## Surface energy and mean nearest-neighbour distance in films with (001) faces from calculations

For 9 films with (001) faces, the surface energy and mean nearest-neighbour distance were calculated with SevenNet-0. The calculations were done in SevenNet 0.13.0. The table shows the results.

| crystal | crystal structure | film | surface energy (J/m²) | mean nearest-neighbour distance (Å) |
|---|---|---|---|---|
| Ba2CuP2O8(001) | C2/m | 6.6 Å | 0.30 | 1.7526 |
| ZrTiO4(001) | C2/m | 14.5 Å | 0.78 | 1.9584 |
| CoRh(001) | C2/m | 3.9 Å | 1.81 | 2.4611 |
| RuGe(001) | P2_13 | 9.7 Å | 1.18 | 2.4807 |
| HfNi(001) | Cmcm | 4.1 Å | 1.89 | 2.5609 |
| RuTe2(001) | Pa-3 | 9.6 Å | 0.60 | 2.5978 |
| CoIr2(001) | C2/c | 8.6 Å | 2.19 | 2.6062 |
| Mg2Cd(001) | Cmcm | 5.0 Å | 0.51 | 3.0482 |
| Cd(001) | fcc | 9.0 Å | 0.38 | 3.1695 |

Of all crystals in the table, Cd(001) has the largest mean nearest-neighbour distance, at 3.1695 Å. Ba2CuP2O8(001) has the smallest mean nearest-neighbour distance, at 1.7526 Å. I could not find a clear trend between the surface energy and the mean nearest-neighbour distance in this table.